**Work function, surface energy, density of states near the Fermi level and net spin moment per atom of films that contain phosphorus**

For this exercise I calculated the work function, surface energy, density of states near the Fermi level and net spin moment per atom of 7 films that contain phosphorus with PBEsol, running GPAW 26.7.0, and collected the results in the table below.

| crystal | crystal structure | film | work function (eV) | surface energy (J/m²) | DOS within 0.2 eV of the Fermi level (states/eV per atom) | net moment per atom (μB) |
|---|---|---|---|---|---|---|
| MnP(100) | Pnma | 10.3 Å | 4.91 | 2.90 | 0.8 | 0.771 |
| FeP(100) | Pnma | 7.6 Å | 5.03 | 2.88 | 0.8 | 0.451 |
| Fe3NiP2(100) | Pmn2_1 | 5.3 Å | 4.81 | 2.37 | 0.9 | 0.811 |
| Mn2P(10-10) | P-62m | 20.8 Å | 4.43 | 2.35 | 0.9 | 1.175 |
| CaMn2P2(11-20) | P-3m1 | 5.6 Å | 3.55 | 1.38 | 0.6 | 0.864 |
| SrMn2P2(11-20) | P-3m1 | 5.7 Å | 3.18 | 1.19 | 0.7 | 0.962 |
| CsMnP(100) | P4/nmm | 3.8 Å | 2.92 | 0.65 | 0.7 | 0.910 |

The largest work function in the table belongs to FeP(100) (5.03 eV), the smallest to CsMnP(100) (2.92 eV). Crystals with a larger work function mostly have a higher surface energy as well. Among the exceptions I count FeP(100) and MnP(100). Here the crystal with the larger work function, FeP(100) (5.03 eV against 4.91 eV), has the lower surface energy (2.88 J/m² against 2.90 J/m²).